Maximum zone-centre phonon frequency without LO shift and basal-plane phonon-limited resistivity at 300 K for crystals that contain platinum

I calculated the maximum zone-centre phonon frequency without LO shift and basal-plane phonon-limited resistivity at 300 K for 9 crystals that contain platinum with PBEsol, using the unnamed code, and list the results below.

```
crystal        structure  max. phonon at Γ, no LO shift (cm⁻¹)  basal-plane phonon-limited resistivity at 300 K (μΩ cm)
Ti2Al2Cu2PtIr      P-4m2                                   341                                                       85
AgPt             WC type                                   188                                                        4
Ag3Pt           P6_3/mmc                                   191                                                        3
PtRu              P4/nmm                                   238                                                        7
Pt2SiGe             P4mm                                   332                                                       12
ZrPtRuSi2          I-4m2                                   551                                                       26
NiCu2Pt           P4/mmm                                   254                                                        6
PtRu5              P-6m2                                   270                                                        9
PtRhIr2             P4mm                                   222                                                        6
```

On the whole, the basal-plane phonon-limited resistivity at 300 K rises with the maximum zone-centre phonon frequency without LO shift, though not for every pair. Ag3Pt and AgPt go against this: Ag3Pt has the higher maximum zone-centre phonon frequency without LO shift of the two (191 cm⁻¹ against 188 cm⁻¹), yet its basal-plane phonon-limited resistivity at 300 K is lower (3 μΩ cm against 4 μΩ cm). Ti2Al2Cu2PtIr has the highest basal-plane phonon-limited resistivity at 300 K in the table, at 85 μΩ cm, and Ag3Pt the lowest, at 3 μΩ cm.